Computed net spin moment per atom, minimum optical phonon frequency and formation energy for crystals of space group Immm

The table collects the calculated net spin moment per atom, minimum optical phonon frequency and formation energy of 7 crystals of space group Immm, obtained with PBEsol as implemented in the unnamed code.

\begin{tabular}{lrrr}
\hline
crystal & net moment per atom (μB) & min. optical phonon at Γ (cm⁻¹) & formation energy (eV/atom) \\
\hline
MnCu2 & 1.223 & 185.2 & 0.14 \\
Mn5In6Co & 1.227 & 46.8 & 0.21 \\
Sr3Fe2O5 & 0.499 & 94.4 & -2.18 \\
VCo2 & 0.426 & 161.8 & -0.11 \\
InCoAu2Sn2 & 0.155 & 45.6 & -0.01 \\
Sr2MnO3 & 0.531 & 126.5 & -2.43 \\
Mn5CoSi6 & 0.658 & 117.1 & -0.34 \\
\hline
\end{tabular}

The minimum optical phonon frequency is highest for MnCu2 (185.2 cm⁻¹) and lowest for InCoAu2Sn2 (45.6 cm⁻¹). When the crystals are compared by net spin moment per atom, no consistent pattern in the minimum optical phonon frequency emerges. The crystals MnCu2 and Mn5In6Co have nearly the same net spin moment per atom (1.223 μB and 1.227 μB) but clearly different minimum optical phonon frequencies (185.2 cm⁻¹ and 46.8 cm⁻¹).